Densities of states near the Fermi level for crystals of three elements

The densities of states near the Fermi level below were calculated for 10 crystals of three elements with LDA+U, using GPAW 26.7.0. The geometries come from an earlier relaxation with r2SCAN. Unlike the other columns, mean atomic mass is taken from the formula rather than calculated.

```
crystal	structure	DOS within 0.2 eV of the Fermi level (states/eV per atom)	mean atomic mass (u)
MnHO2	Cmcm	0.246	22
NbVO4	I-4m2	0.045	35
CuSnO3	R-3	0.536	46
LaNiO3	cubic perovskite	0.232	49
BaCuO2	Cmcm	0.170	58
BaCuO2	Pmma	0.183	58
TiBiO3	R3m	0.631	61
Cu2PbO3	Cmmm	0.322	64
RuBiO3	R3m	0.651	72
Pd2PbO3	Cmmm	0.676	78
```

The density of states near the Fermi level is highest for Pd2PbO3, at 0.676 states/eV per atom, and lowest for NbVO4, at 0.045 states/eV per atom. By and large, the crystals with the higher density of states near the Fermi level are also those with the higher mean atomic mass. MnHO2 and BaCuO2 (Cmcm) break the pattern. The density of states near the Fermi level of MnHO2 is higher (0.246 states/eV per atom against 0.170 states/eV per atom), but its mean atomic mass is lower (22 u against 58 u).